Volume per atom and density for a set of crystals that contain niobium

The table below lists the volume per atom and density of 15 crystals that contain niobium, calculated with PET-OMAD-S in UPET. Unlike the other columns, the mean atomic mass was not calculated but taken from the formula.

```
crystal       structure  mean atomic mass (u)  volume per atom (Å³)  density (g/cm³)
TaNbS5             I4mm                  62.0                33.499              3.1
NbAl5            P6_322                  38.0                15.917              4.0
Ti2NbAl12Mo        Pmmm                  38.0                15.337              4.1
Sr2NbAlO6        P4/mmm                  39.1                11.922              5.4
Ti3Nb3Al2C4        P3m1                  43.7                12.767              5.7
Nb8As5P3             P1                  75.7                16.595              7.6
Zr3NbN4           P-6m2                  52.8                11.377              7.7
Ti2TaNbC4           R3m                  52.2                10.442              8.3
TiTa2NbGe4        I-4m2                  99.1                17.369              9.5
Ta2Nb2SiC3          R3m                  76.5                12.434             10.2
HfTa2Nb2C5           Cm                  78.6                11.196             11.7
Ta3Nb3Ga2          Pmm2                 120.1                16.827             11.9
Hf2NbN3            Cmcm                  82.0                11.114             12.2
Nb3Au5            Im-3m                 157.9                17.367             15.1
NbW3         Cu3Au type                 161.1                16.499             16.2
```

On the whole, the mean atomic mass tends to be higher where the density is higher. Sr2NbAlO6 and TaNbS5 go against this. The density of Sr2NbAlO6 is higher (5.4 g/cm³ against 3.1 g/cm³), but its mean atomic mass is lower than that of TaNbS5 (39.1 u against 62.0 u).

Although the atoms of TaNbS5 are heavier than those of Sr2NbAlO6, TaNbS5 has the lower density. The reason is the volume per atom, which is 33.499 Å³ for TaNbS5 and 11.922 Å³ for Sr2NbAlO6. The same happens with Ti2TaNbC4 and Nb8As5P3. Although Ti2TaNbC4 has a higher density than Nb8As5P3 (8.3 g/cm³ versus 7.6 g/cm³), it has a mean atomic mass of 52.2 u, which is lower than the 75.7 u found for Nb8As5P3. Nb8As5P3 is the less dense of the two even though its atoms are heavier, because they take up more room: a volume per atom of 16.595 Å³ against 10.442 Å³ for Ti2TaNbC4. For the 4 crystals that contain aluminium, the average density is 4.8 g/cm³. For all the others it is 10.3 g/cm³.